Results for crystals that contain sulfur: degree of spin polarisation near the Fermi level, density of states near the Fermi level and maximum atomic spin moment

This table contains degree of spin polarisation near the Fermi level, density of states near the Fermi level and maximum atomic spin moment of 18 crystals that contain sulfur, computed at the PBE level with CP2K. All structures had previously been relaxed using PBE+D3(BJ).

| crystal | degree of spin polarisation (%) | DOS within 0.2 eV of the Fermi level (states/eV per atom) | max. spin moment of an atom (μB) |
|---|---|---|---|
| TiTeS (P-6m2) | 23.50 | 0.74 | 0.2 |
| NbVSe2S2 (P-6m2) | 27.51 | 0.70 | 1.0 |
| VMoTe2S2 (P-6m2) | 38.32 | 0.62 | 0.6 |
| V2TeSeS2 (P3m1) | 57.74 | 0.56 | 1.2 |
| V3Se2S4 (P-3m1) | 0.51 | 0.55 | 0.7 |
| VPtSe3S (P3m1) | 75.54 | 0.46 | 1.7 |
| HfVS4 (C2/m) | 89.03 | 0.44 | 1.3 |
| NbCrS4 (Cm) | 48.40 | 0.43 | 0.7 |
| VSnSe2S2 (P3m1) | 74.40 | 0.40 | 1.5 |
| NbVSnS6 (Cm) | 22.55 | 0.39 | 1.2 |
| ReMo2S6 (P3m1) | 19.58 | 0.39 | 0.4 |
| ZrVSe2S2 (P3m1) | 64.42 | 0.36 | 1.5 |
| VPtS4 (C2/m) | 72.31 | 0.36 | 1.5 |
| VWTe2S2 (P-6m2) | 35.66 | 0.35 | 0.9 |
| VS2 (Imma) | 92.93 | 0.32 | 1.4 |
| VMoS4 (P-6m2) | 38.21 | 0.29 | 0.9 |
| VMoSe2S2 (P3m1) | 39.30 | 0.27 | 0.9 |
| VSn2Se3S3 (P3m1) | 72.70 | 0.26 | 1.6 |

In general, the degree of spin polarisation near the Fermi level is higher where the maximum atomic spin moment is larger. Not all crystals follow this pattern. For NbVSnS6, the maximum atomic spin moment is 1.2 μB and thus larger than the 0.7 μB of NbCrS4, while the degree of spin polarisation near the Fermi level of NbVSnS6 (22.55 %) is lower than that of NbCrS4 (48.40 %). A mean maximum atomic spin moment of 1.2 μB is found for the 15 crystals that contain vanadium. For the others, the mean is 0.4 μB.